The following table reports calculated values of the maximum gap near the Fermi level, change in volume per atom and distance to the site's neighbours for 8 point defects in crystals that contain gallium, obtained at the HSE06 level in the unnamed code.

\begin{tabular}{lrrrrr}
\hline
crystal & crystal structure & defect & max. gap near the Fermi level (eV) & change in volume (\%) & mean distance to neighbours (Å) \\
\hline
Ga4CdSb4Se & R3m & I-doped, cell of 40 atoms & 0.5 & 2.393 & 2.994 \\
GaN & wurtzite & 4.17\% Re & 2.5 & 0.650 & 2.038 \\
Ga4SnSb2Te & I-42m & Cl-doped, cell of 32 atoms & 0.5 & 0.618 & 2.820 \\
Ga2O3 & C2/m & Fe-doped, cell of 40 atoms & 4.1 & 0.431 & 2.031 \\
LaGaSe2O & Pca2\_1 & Ge-doped, cell of 40 atoms & 1.0 & 0.148 & 2.515 \\
GaCd2AgTe4 & I-42m & Al-doped, cell of 32 atoms & 1.4 & -0.037 & 2.633 \\
Ga3B4P7 & I-4m2 & 16.7\% Ge & 0.6 & -0.419 & 2.309 \\
GaSb & zinc blende & Cu-doped, cell of 32 atoms & 0.6 & -0.953 & 2.542 \\
\hline
\end{tabular}

Taken together, the entries show the maximum gap near the Fermi level falling as the distance to the site's neighbours grows in most cases, so that a larger distance to the site's neighbours mostly goes with a smaller maximum gap near the Fermi level. One pair that goes against it is Al-doped GaCd2AgTe4 and Ga3B4P7 with 16.7% Ge. Although Al-doped GaCd2AgTe4 has the larger distance to the site's neighbours, 2.633 Å compared with 2.309 Å, its maximum gap near the Fermi level of 1.4 eV is larger than the 0.6 eV of Ga3B4P7 with 16.7% Ge.